**Results for films that contain titanium: electron affinity, minimum direct gap, ionisation energy and surface energy**

The table lists the electron affinity, minimum direct gap, ionisation energy and surface energy of 11 films that contain titanium, calculated with PBEsol in VASP.

| crystal | crystal structure | film | electron affinity (eV) | minimum direct gap (eV) | ionisation energy (eV) | surface energy (J/m²) |
|---|---|---|---|---|---|---|
| TiSi3C4(11-20) | P3m1 | 6.3 Å | 4.039 | 1.06 | 5.020 | 2.44 |
| TiPtGe(110) | half-Heusler | 12.5 Å | 4.195 | 0.17 | 4.362 | 2.15 |
| TiSiC2(11-20) | R3m | 6.3 Å | 3.549 | 0.88 | 4.307 | 2.13 |
| HfTiO4(001) | P-42_1m | 18.5 Å | 2.674 | 2.41 | 5.076 | 1.96 |
| Ti2N2O(010) | Cc | 7.7 Å | 4.625 | 1.76 | 6.326 | 1.30 |
| TiSiGeC(11-20) | P3m1 | 3.6 Å | 3.289 | 0.23 | 3.518 | 1.24 |
| ZrTiO4(100) | C2/m | 10.1 Å | 4.044 | 2.13 | 6.033 | 1.18 |
| CdTiO3(10-11) | R-3 | 8.7 Å | 3.537 | 2.75 | 6.210 | 1.09 |
| TiWO5(100) | Pmn2_1 | 5.7 Å | 5.420 | 2.25 | 7.058 | 0.68 |
| TiO2(010) | Pnma | 3.7 Å | 4.371 | 3.48 | 7.848 | 0.38 |
| Rb2TiCl6(111) | Fm-3m | 22.8 Å | 4.468 | 2.17 | 6.611 | 0.07 |

With 5.420 eV, TiWO5(100) has the largest electron affinity of all, while the electron affinity of HfTiO4(001), 2.674 eV, is the smallest in the table. Crystals with a higher ionisation energy tend to have a larger electron affinity as well, though not without exception.

CdTiO3(10-11) and TiPtGe(110) go against this tendency: CdTiO3(10-11) has the higher ionisation energy of the two (6.210 eV against 4.362 eV), yet its electron affinity, 3.537 eV, is smaller than that of TiPtGe(110), 4.195 eV. Although the ionisation energy of TiSi3C4(11-20) (5.020 eV) is close to that of HfTiO4(001) (5.076 eV), their electron affinities differ clearly, at 4.039 eV and 2.674 eV.